### Crystals of the CdI2 type: computed density of states near the Fermi level and Fermi velocity

I calculated the density of states near the Fermi level and Fermi velocity of 8 crystals of the CdI2 type with LDA in SIESTA 5.4.2. The results are in the table. The geometries come from a prior relaxation with PBE+D3(BJ). Unlike the other columns, the mean atomic mass follows directly from the formula.

<table>
<tr><th>crystal</th><th>DOS within 0.2 eV of the Fermi level (states/eV per atom)</th><th>mean atomic mass (u)</th><th>mean Fermi velocity (×10⁵ m/s)</th></tr>
<tr><td>ZrTe2</td><td>0.33</td><td>115.5</td><td>5.345</td></tr>
<tr><td>TiS2</td><td>0.20</td><td>37.3</td><td>3.530</td></tr>
<tr><td>HfTe2</td><td>0.30</td><td>144.6</td><td>5.169</td></tr>
<tr><td>VSe2</td><td>0.80</td><td>69.6</td><td>3.034</td></tr>
<tr><td>PdTe2</td><td>0.48</td><td>120.5</td><td>6.919</td></tr>
<tr><td>RhTe2</td><td>0.55</td><td>119.4</td><td>6.477</td></tr>
<tr><td>IrTe2</td><td>0.59</td><td>149.1</td><td>5.839</td></tr>
<tr><td>TiSe2</td><td>0.31</td><td>68.6</td><td>4.199</td></tr>
</table>

The Fermi velocity is highest for PdTe2 (6.919 ×10⁵ m/s) and lowest for VSe2 (3.034 ×10⁵ m/s). In most cases, the crystal with the higher Fermi velocity also has the higher mean atomic mass. Not every pair follows the tendency. PdTe2 has a higher Fermi velocity than IrTe2 (6.919 ×10⁵ m/s against 5.839 ×10⁵ m/s), yet its mean atomic mass of 120.5 u is lower than the 149.1 u of IrTe2. Of the crystals, 5 contain tellurium. Their mean Fermi velocity is 5.950 ×10⁵ m/s, that of the others 3.588 ×10⁵ m/s.